This entry lists 11 crystals of space group I-42m together with their density and lattice parameter a, which I obtained from MS0 calculations in VASP.

| crystal | density (g/cm³) | a (Å) |
|---|---|---|
| Au3PS4 | 7.52 | 5.54 |
| Zr3HfO8 | 7.11 | 5.08 |
| Ag3PS4 | 4.61 | 5.67 |
| Al4GeSb2Te | 4.04 | 6.10 |
| BeAg2SnSe4 | 5.62 | 5.57 |
| ZrHf3O8 | 9.42 | 5.05 |
| TlAgHg2Te4 | 7.43 | 6.48 |
| InAgHg2Te4 | 6.97 | 6.48 |
| Ga4GeSb2Te | 5.42 | 6.04 |
| Cu3PS4 | 4.24 | 5.18 |
| InCd2AuSe4 | 6.29 | 6.10 |

The lattice parameter a along Cu3PS4 5.18 Å, Ag3PS4 5.67 Å, Au3PS4 5.54 Å goes up at some steps and down at others. The lattice parameter a and the density appear unrelated here.